Electronic permittivity and birefringence of crystals that contain antimony

The 13 crystals that contain antimony in the table below were treated with PBEsol in the unnamed plane-wave code, and their calculated electronic permittivity and birefringence are listed. The mean atomic mass given in the table is derived from the composition alone and is not a result of the calculations.

```
crystal        structure  electronic relative permittivity  mean atomic mass (u)  birefringence, extraordinary less ordinary index
HfRhSb      half-Heusler                              15.9                   134                                            0.0000
Ba2LaSbO6          Fm-3m                               4.4                    63                                            0.0000
BSb          zinc blende                              11.4                    66                                            0.0000
LiSbO3               R-3                               3.7                    35                                           -0.2129
AlSbO3               R3m                               5.3                    39                                           -0.1448
TiCoSb      half-Heusler                              19.8                    76                                            0.0000
Ba2LuSbO6          Fm-3m                               4.4                    67                                            0.0000
ScAlSb2O6            R3m                               5.1                    41                                           -0.1125
CsKAgSbCl6         F-43m                               4.8                    61                                            0.0000
LaAl2SbO6         P4/mmm                               6.7                    41                                           -0.0934
Cs2AgSbCl6         Fm-3m                               4.9                    71                                            0.0000
K2Al2Sb2O7         P-3m1                               3.2                    38                                           -0.1161
AlSb         zinc blende                              11.8                    74                                            0.0000
```

The highest electronic permittivity in the table is that of TiCoSb (19.8), and the lowest is that of K2Al2Sb2O7 (3.2). Broadly speaking, the mean atomic mass follows the electronic permittivity: where one is higher, the other is usually higher. The comparison of AlSbO3 with Ba2LuSbO6 runs counter to this trend. Although AlSbO3 has the higher electronic permittivity of the two (5.3 against 4.4), its mean atomic mass is lower (39 u against 67 u). Averaged over the 7 crystals that contain oxygen, the electronic permittivity is 4.7. For the other crystals the mean is 11.4.